The table lists maximum shift of a host atom and outward shift of the neighbours for 14 point defects in crystals that contain germanium, calculated with PBE in GPAW.

| crystal | crystal structure | defect | max. shift of a host atom (Å) | mean outward shift of neighbours (Å) |
|---|---|---|---|---|
| Si7Ge3 | Cm | Si vacancy (site 3 of 7), cell of 29 atoms | 0.235 | -0.2 |
| SiGe3 | P3m1 | Ge vacancy (next to 3 Ge and 1 Si), cell of 35 atoms | 0.356 | -0.3 |
| SiGe3O8 | P2/m | Si vacancy, cell of 47 atoms | 0.247 | 0.2 |
| Si4GeSnC4 | P3m1 | Si vacancy (site 1 of 4), cell of 29 atoms | 0.363 | 0.0 |
| Ge2Sn | P-3m1 | Ge-on-Sn antisite, cell of 24 atoms | 0.154 | -0.1 |
| Ge2SnTe3 | Cm | Te vacancy (site 3 of 3), cell of 23 atoms | 0.493 | -0.1 |
| SiGe2 | P3m1 | Ge vacancy (site 7 of 8), cell of 35 atoms | 0.306 | -0.3 |
| SiGe7 | Cm | Ge-on-Si antisite, cell of 32 atoms | 0.049 | 0.0 |
| Zr2SiGeO8 | Cmm2 | O vacancy (site 2 of 4), cell of 23 atoms | 0.373 | 0.0 |
| PtRuSiGe | P2_1 | Ru vacancy, cell of 31 atoms | 0.291 | -0.1 |
| GeSnO4 | Cmmm | O vacancy (next to 1 Ge and 2 Sn), cell of 23 atoms | 0.180 | -0.1 |
| SiGeSn2 | R3m | Si-on-Ge antisite, cell of 28 atoms | 0.064 | -0.1 |
| Si3Ge | P3m1 | Si vacancy (next to 3 Ge and 1 Si), cell of 35 atoms | 0.223 | -0.2 |
| Ge2SnTe2Se | P3m1 | Ge-on-Se antisite, cell of 24 atoms | 0.121 | -0.1 |

The largest maximum shift of a host atom in the table belongs to the Te vacancy in Ge2SnTe3, at 0.493 Å. At the other end is the Ge-on-Si antisite in SiGe7, with 0.049 Å. In this table, the maximum shift of a host atom and the outward shift of the neighbours are not related in any clear way. A close match in maximum shift of a host atom does not mean a close outward shift of the neighbours: the Ge vacancy in SiGe3 (0.356 Å, -0.3 Å) and the Si vacancy in Si4GeSnC4 (0.363 Å, 0.0 Å) show this.